Calculated values of the change in volume per atom and distance to the site's neighbours for 7 point defects in crystals that contain nitrogen are summarized below. The calculations used PBE as implemented in VASP 6.6.1.

| crystal | crystal structure | defect | change in volume (%) | mean distance to neighbours (Å) |
|---|---|---|---|---|
| YSc5N6 | P2/m | S-doped, cell of 24 atoms | 4.0 | 2.45 |
| Mg2SiSnN4 | I-4 | Bi-doped, cell of 32 atoms | 4.0 | 2.39 |
| In7P5N2 | Cm | 10% Ge | 1.0 | 2.63 |
| ZrHfN2 | P3m1 | 8.33% Ta | -0.6 | 2.24 |
| AlGaAsN | Pmm2 | 12.5% C | 0.4 | 2.03 |
| In6PN5 | Cm | Ge-doped, cell of 36 atoms | -1.0 | 2.04 |
| NbW2CN2 | P3m1 | Hf-doped, cell of 24 atoms | 0.8 | 2.30 |

Crystals with a larger change in volume per atom tend to have a larger distance to the site's neighbours as well, although the trend is not strict. Bi-doped Mg2SiSnN4 runs against this trend. Its change in volume per atom is larger than that of In7P5N2 with 10% Ge (4.0 % against 1.0 %), yet its distance to the site's neighbours is smaller (2.39 Å against 2.63 Å).